A table of density and volume per atom for crystals of the CdI2 type

We calculated the density and volume per atom of 11 crystals of the CdI2 type with PBE, using VASP, and list them in the table. The mean atomic mass listed here follows from the formula and is not an outcome of the calculations.

| crystal | density (g/cm³) | volume per atom (Å³) | mean atomic mass (u) |
|---|---|---|---|
| InH2 | 4.57 | 14.2 | 38.9 |
| RuS2 | 5.23 | 17.5 | 55.1 |
| WSi2 | 9.02 | 14.7 | 80.0 |
| PtTe2 | 9.60 | 26.0 | 150.1 |
| LiHg2 | 10.09 | 22.4 | 136.0 |
| Bi2O | 10.76 | 22.3 | 144.7 |
| HfPb2 | 11.93 | 27.5 | 197.6 |
| SrW2 | 12.66 | 19.9 | 151.8 |
| Ta2C | 14.80 | 14.0 | 124.6 |
| CdW2 | 15.19 | 17.5 | 160.0 |
| IrRu2 | 15.51 | 14.1 | 131.5 |

Crystals with a larger volume per atom tend to have a higher mean atomic mass as well. One exception is LiHg2, which has a larger volume per atom than CdW2 (22.4 Å³ against 17.5 Å³) but a lower mean atomic mass (136.0 u against 160.0 u). The volume per atom ranges from 14.0 Å³ for Ta2C up to 27.5 Å³ for HfPb2. InH2 and Ta2C have nearly the same volume per atom, 14.2 Å³ and 14.0 Å³, but clearly different mean atomic masses, 38.9 u and 124.6 u.